**Crystals of space group C2/m, calculated effective hole masses**

Calculations with PBE in FLEUR gave the effective hole masses shown here. The set covers 16 crystals of space group C2/m. The input structures had been relaxed with PBEsol first. The mean atomic mass is not a calculated result. It follows from the formula.

| crystal | mean atomic mass (u) | hole mass (mₑ) |
|---|---|---|
| Sc2AlN3 | 26 | 0.43 |
| LiBiO3 | 53 | 1.68 |
| YSc2Al3N6 | 29 | 0.29 |
| LiAu7O4 | 121 | 0.25 |
| Mg5Zn2O7 | 26 | 1.58 |
| Sc3Al2InN6 | 32 | 0.30 |
| Na2Al3AgO6 | 28 | 1.08 |
| Sc5InN6 | 35 | 0.55 |
| Lu3InN4 | 87 | 0.57 |
| Sc5In2N7 | 39 | 0.53 |
| Y2InN3 | 56 | 0.86 |
| Ga2In3N5 | 55 | 0.58 |
| Sc5GaN6 | 32 | 0.42 |
| Y5InN6 | 54 | 0.51 |
| Si3CO8 | 19 | 1.49 |
| La8TeSe2SO8 | 78 | 0.83 |

The effective hole mass and the mean atomic mass show no clear relation in this table. The effective hole mass is largest for LiBiO3 and smallest for LiAu7O4. The two values are 1.68 mₑ and 0.25 mₑ. Split the table by whether the crystals contain nitrogen. The 10 that do have a mean effective hole mass of 0.50 mₑ. The others have 1.15 mₑ.